The following table gives calculated values for the minimum direct gaps of 12 crystals of space group C2/m. The calculations were carried out in GPAW with HSE06@PBE. These calculations start from crystal structures that had been relaxed with PBE. Only the mean atomic mass is not a calculated quantity here, as it follows from the formula.

\begin{tabular}{lrr}
\hline
crystal & mean atomic mass (u) & minimum direct gap (eV) \\
\hline
NaLi3C2O6 & 13.7 & 5.76 \\
Si3GeO8 & 23.7 & 5.54 \\
Li5TaO5 & 26.9 & 5.73 \\
Al2Ga2SiO8 & 26.9 & 5.08 \\
Si & 28.1 & 1.10 \\
Li5TaS5 & 34.2 & 1.93 \\
Li5TaSe5 & 55.5 & 1.39 \\
Hf3SiO8 & 57.6 & 4.52 \\
Hf3SnO8 & 65.2 & 4.36 \\
Ba2LaNbS6 & 69.9 & 1.86 \\
Sb4Te3S3 & 96.6 & 0.68 \\
Pb6Se5S & 139.2 & 0.80 \\
\hline
\end{tabular}

Of the crystals in the table, NaLi3C2O6 has the largest minimum direct gap, 5.76 eV, and Sb4Te3S3 has the smallest, 0.68 eV. The table suggests an inverse connection between mean atomic mass and minimum direct gap. Crystals with a higher mean atomic mass usually show a smaller minimum direct gap.

The tendency does not hold for every pair. Compare Hf3SnO8 and Si: Hf3SnO8 has the higher mean atomic mass (65.2 u against 28.1 u), while its minimum direct gap is larger (4.36 eV against 1.10 eV). The series Li5TaO5 5.73 eV, Li5TaS5 1.93 eV, Li5TaSe5 1.39 eV is instructive. Only one element changes, moving down a group of the periodic table, and the minimum direct gap falls at every step.

It should be kept in mind that such calculations cannot show whether every one of these crystals can be made, and some of them exist only on paper.